## Crystals that contain manganese, with net spin moments per atom

Listed: net spin moments per atom of 11 crystals that contain manganese, computed with PBE in VASP. The crystal structures had been relaxed with a different method, PBEsol, before these calculations. Mean atomic masses are taken from the formulas, not from the calculations.

```json
[
  {"crystal": "Mn2AuSi", "structure": "P4/mmm", "net moment per atom (μB)": 0.000, "mean atomic mass (u)": 83.73},
  {"crystal": "Mn2AlAu", "structure": "P4/mmm", "net moment per atom (μB)": 0.000, "mean atomic mass (u)": 83.46},
  {"crystal": "MnW", "structure": "P4/mmm", "net moment per atom (μB)": 0.000, "mean atomic mass (u)": 119.39},
  {"crystal": "MnTe", "structure": "Cmcm", "net moment per atom (μB)": 0.000, "mean atomic mass (u)": 91.27},
  {"crystal": "MnHg2Sn2", "structure": "Fmmm", "net moment per atom (μB)": 0.184, "mean atomic mass (u)": 138.71},
  {"crystal": "NaMnP", "structure": "P4/nmm", "net moment per atom (μB)": 0.431, "mean atomic mass (u)": 36.30},
  {"crystal": "LaMn4Ga8", "structure": "I4/mmm", "net moment per atom (μB)": 0.698, "mean atomic mass (u)": 70.50},
  {"crystal": "Mn2Ni5Pt", "structure": "P4/mmm", "net moment per atom (μB)": 1.194, "mean atomic mass (u)": 74.80},
  {"crystal": "MnCdSeS", "structure": "R3m", "net moment per atom (μB)": 1.249, "mean atomic mass (u)": 69.59},
  {"crystal": "MnCr2Sb3", "structure": "P-3m1", "net moment per atom (μB)": 1.347, "mean atomic mass (u)": 87.37},
  {"crystal": "Ba2Mn2Sb2O", "structure": "P6_3/mmc", "net moment per atom (μB)": 1.368, "mean atomic mass (u)": 92.01}
]
```

No consistent trend links the mean atomic mass to the net spin moment per atom across these crystals.